Here we have calculated the mean nearest-neighbour distance and density of states near the Fermi level for 7 crystals of space group R3m that contain lead, using PBEsol as the method and VASP as the program, and collected the results in a table.

\begin{tabular}{lrr}
\hline
crystal & mean nearest-neighbour distance (Å) & DOS within 0.2 eV of the Fermi level (states/eV per atom) \\
\hline
SiPbSb2 & 2.749 & 0.413 \\
Ga4SiPb & 2.682 & 0.426 \\
Si3Pb5 & 2.679 & 0.171 \\
GePbAs2 & 2.600 & 0.409 \\
Ge4Sn2Pb3C & 2.551 & 0.184 \\
Si4Ge5Pb & 2.424 & 0.130 \\
Si7Pb & 2.380 & 0.147 \\
\hline
\end{tabular}

Of all the crystals listed, Ga4SiPb has the highest density of states near the Fermi level (0.426 states/eV per atom) and Si4Ge5Pb the lowest (0.130 states/eV per atom). There is a clear trend between the mean nearest-neighbour distance and the density of states near the Fermi level. On the whole, the crystals with a larger mean nearest-neighbour distance also show a higher density of states near the Fermi level. The comparison of SiPbSb2 with Ga4SiPb goes against the trend. Although SiPbSb2 has the larger mean nearest-neighbour distance of the two, 2.749 Å rather than 2.682 Å, its density of states near the Fermi level is lower: 0.413 states/eV per atom against 0.426 states/eV per atom. A similar mean nearest-neighbour distance does not guarantee a similar density of states near the Fermi level, as Ga4SiPb and Si3Pb5 show. With 2.682 Å and 2.679 Å, their mean nearest-neighbour distance hardly differs, but the density of states near the Fermi level is 0.426 states/eV per atom and 0.171 states/eV per atom respectively.